# Calculated mean nearest-neighbour distance and electronic permittivity of crystals that contain antimony

The table below lists the mean nearest-neighbour distance and electronic permittivity of 9 crystals that contain antimony, which I calculated with r2SCAN in the unnamed plane-wave code. Unlike the other values, the mean atomic mass follows from the chemical formula and not from the calculations.

| crystal | structure | mean nearest-neighbour distance (Å) | electronic relative permittivity | mean atomic mass (u) |
|---|---|---|---|---|
| HfRhSb | half-Heusler | 2.71 | 14.600 | 134.4 |
| BSb | zinc blende | 2.27 | 10.819 | 66.3 |
| CdSbS2Br | C2/m | 2.60 | 7.255 | 75.6 |
| Na3SbSe3S | R3m | 2.60 | 4.966 | 57.5 |
| Na3SbSe2S2 | Fmm2 | 2.59 | 4.707 | 51.6 |
| Na3SbS4 | I-43m | 2.57 | 4.366 | 39.9 |
| K2AgSbCl6 | Fm-3m | 2.86 | 3.993 | 52.1 |
| K2NaSbS4 | I-42m | 2.63 | 3.868 | 43.9 |
| CaSb2O6 | P-31m | 2.04 | 3.358 | 42.2 |

The electronic permittivity ranges from 3.358 for CaSb2O6 up to 14.600 for HfRhSb. Broadly, I see mean atomic mass and electronic permittivity rising and falling together here, in the sense that a higher mean atomic mass tends to come with a higher electronic permittivity.

I would point to K2NaSbS4 and Na3SbS4 as a case that goes against this. Although K2NaSbS4 has the higher mean atomic mass (43.9 u, compared with 39.9 u), its electronic permittivity (3.868) is lower than that of Na3SbS4 (4.366). The 4 crystals that contain sodium have a mean electronic permittivity of 4.477, the others one of 8.005.